### Distance to the site's neighbours and change in volume per atom of point defects in crystals that contain indium

Using GPAW with PBEsol, the distance to the site's neighbours and change in volume per atom were calculated for 15 point defects in crystals that contain indium. The table shows the results.

```
crystal     crystal structure                                            defect  mean distance to neighbours (Å)  change in volume (%)
InS                      Pnnm                                          12.5% Cd                             2.71                  -6.5
GaInSb2                   R3m  25% Zn, −1.5% biaxial strain in the (0001) plane                             2.60                  -1.7
InCuF4                   C2/m                        Ti-doped, cell of 30 atoms                             1.94                  -1.4
InBi              zinc blende                        Cd-doped, cell of 32 atoms                             2.85                  -0.6
Ga3In2As5                  Cm                                            25% Ge                             2.51                  -0.5
InAs              zinc blende                        Mg-doped, cell of 32 atoms                             2.59                  -0.5
InAgSe2                 I-42d                                            25% Zn                             2.48                  -0.1
In2Ag9Sn                P-3m1                                            25% Hg                             2.93                  -0.1
GaInAs2                  P3m1                        Ge-doped, cell of 36 atoms                             2.54                   0.0
AlInCu2O4               P-6m2                                          16.7% Si                             1.89                   0.0
In6AsP5                  C222                                            10% Ge                             2.59                   0.9
Li5In4                  P-3m1                        Pb-doped, cell of 36 atoms                             3.15                   1.0
Ga2InBAs4                  Pm                        Sn-doped, cell of 32 atoms                             2.68                   1.8
AlGa2InAs4               P3m1                                          12.5% Sn                             2.65                   1.9
Na2In3AgS6               C2/m                        Sb-doped, cell of 36 atoms                             2.88                   2.5
```

No clear connection between change in volume per atom and distance to the site's neighbours appears among the crystals listed. The change in volume per atom ranges from -6.5 % for InS with 12.5% Cd to 2.5 % for Sb-doped Na2In3AgS6.